Elastic constant C11, elastic constant C13 and elastic constant C44 across crystals of 5 elements

I ran 12 crystals of 5 elements through MACE at the MACE-MPA-0 level. The table gives their elastic constant C11, elastic constant C13 and elastic constant C44.

| crystal | C11 (GPa) | C13 (GPa) | C44 (GPa) |
|---|---|---|---|
| HfTa4NbC2N4 (P3m1) | 546.7 | 166.7 | 70.7 |
| Sr4TaNbAl2O12 (I4/mmm) | 311.1 | 95.4 | 99.2 |
| HfTiAlCuO6 (R3) | 305.9 | 98.8 | 56.5 |
| BaSrHfTiO6 (P4_2/mmc) | 302.2 | 95.0 | 98.9 |
| YAlGaBiO6 (R3) | 288.1 | 64.8 | 64.9 |
| Sc3ZnGaCdO8 (R3m) | 244.2 | 95.4 | 47.7 |
| Ti3Ag2P6TeO24 (R3) | 133.2 | 60.1 | 41.9 |
| Mg2ZnCdAgAu (P-6m2) | 113.7 | 33.4 | 11.7 |
| Al2GaSbAs2N2 (P3m1) | 107.7 | 60.6 | 11.4 |
| Ba3Zn3As2TeO14 (P321) | 96.5 | 58.5 | 35.8 |
| Mg3HgTe2SeS (P3m1) | 61.3 | 25.9 | 12.7 |
| Cs2K3CuTeO2 (P-4m2) | 32.4 | 13.6 | 6.5 |

Cs2K3CuTeO2 has the lowest elastic constant C13 here, 13.6 GPa. At the other end is HfTa4NbC2N4, with 166.7 GPa. Crystals with a higher elastic constant C13 mostly have a higher elastic constant C11 as well. It's a tendency, not a rule. Sc3ZnGaCdO8 and BaSrHfTiO6 go against this. Sc3ZnGaCdO8 has the higher elastic constant C13 of the two (95.4 GPa against 95.0 GPa), but its elastic constant C11 is lower: 244.2 GPa against 302.2 GPa. I split the table. The 3 crystals that contain hafnium average 120.2 GPa in elastic constant C13. The remaining ones average 56.4 GPa.